### Calculated mean nearest-neighbour distance, bulk modulus, density and shear modulus of crystals of three elements

For 6 crystals of three elements, CP2K 2026.2 calculations at the PBE+D3 level give the mean nearest-neighbour distance, bulk modulus, density and shear modulus shown below.

```
crystal  structure  mean nearest-neighbour distance (Å)  bulk modulus (GPa)  density (g/cm³)  shear modulus (GPa)
InAlSb2        R3m                               2.7245                45.6            4.895                24.54
K4HF3       P4/mmm                               2.6949                24.9            2.242                14.10
Cd4SeS3      P-43m                               2.5624                57.2            4.951                15.19
RbNa3F4      Pm-3m                               2.5442                34.6            2.904                19.85
MgCdO2      P4/mmm                               2.2876               133.2            5.849                67.03
ZnSiN2         R3m                               1.7835               168.6            4.736                88.33
```

- Mean nearest-neighbour distance ranges from 1.7835 Å for ZnSiN2 to 2.7245 Å for InAlSb2.
- A higher bulk modulus tends to go with a smaller mean nearest-neighbour distance.
- InAlSb2 and K4HF3 break the pattern. The bulk modulus of InAlSb2 is higher (45.6 GPa against 24.9 GPa), but its mean nearest-neighbour distance is larger (2.7245 Å against 2.6949 Å).